Table of minimum direct gap and lattice parameter a, calculated with HSE06 in VASP, covering 6 crystals of space group Fd-3m that contain oxygen. The mean atomic mass is not a calculated result but follows from the formula.

| crystal | minimum direct gap (eV) | a (Å) | mean atomic mass (u) |
|---|---|---|---|
| TiO2 | 4.98 | 8.3183 | 26.62 |
| Pb2Bi2O7 | 3.21 | 10.8600 | 85.85 |
| Ge2Bi2O7 | 4.49 | 10.1387 | 61.38 |
| Sn2Bi2O7 | 4.24 | 10.6053 | 69.76 |
| Si2Bi2O7 | 4.61 | 9.8473 | 53.28 |
| SnO2 | 3.70 | 8.9315 | 50.24 |

The order by lattice parameter a and the order by mean atomic mass are identical for every entry. Range of lattice parameter a: from 8.3183 Å for TiO2 up to 10.8600 Å for Pb2Bi2O7. Moving one element down its group gives Si2Bi2O7 9.8473 Å, Ge2Bi2O7 10.1387 Å, Sn2Bi2O7 10.6053 Å, Pb2Bi2O7 10.8600 Å, a rise in the lattice parameter a at every step.